This table holds calculated density, formation energy, band gap and maximum zone-centre phonon frequency without LO shift for 9 crystals of space group Cm. The method was r2SCAN, and the program was the unnamed code.

\begin{tabular}{lrrrr}
\hline
crystal & density (g/cm³) & formation energy (eV/atom) & band gap (eV) & max. phonon at Γ, no LO shift (cm⁻¹) \\
\hline
ZnGaAgSe3 & 5.495 & -0.6232 & 0.540 & 266.27 \\
AlGaInAs3 & 4.919 & -0.4844 & 1.047 & 352.31 \\
Li2GeSe3 & 3.726 & -0.7816 & 0.156 & 474.24 \\
Zn2CdTe2O & 6.105 & -0.6924 & 0.000 & 474.99 \\
ZnCu2SiSeS3 & 4.406 & -0.6368 & 1.440 & 489.45 \\
AlGaIn2AsN3 & 5.955 & -0.3156 & 0.000 & 651.95 \\
Sc2TiSnO7 & 4.045 & -3.0938 & 4.694 & 942.14 \\
Sc2TiSiO7 & 3.421 & -3.4998 & 4.580 & 1015.86 \\
Y2SiGeO7 & 4.348 & -3.1701 & 5.148 & 1031.76 \\
\hline
\end{tabular}

- A larger band gap usually goes with a lower formation energy in this table.
- Compare AlGaInAs3 and Zn2CdTe2O. AlGaInAs3 has the larger band gap, 1.047 eV against 0.000 eV. Its formation energy, -0.4844 eV/atom, is still higher than the -0.6924 eV/atom of Zn2CdTe2O.
- Split the table by whether the crystals contain oxygen. The 4 that do have a mean band gap of 3.606 eV. The others have 0.637 eV.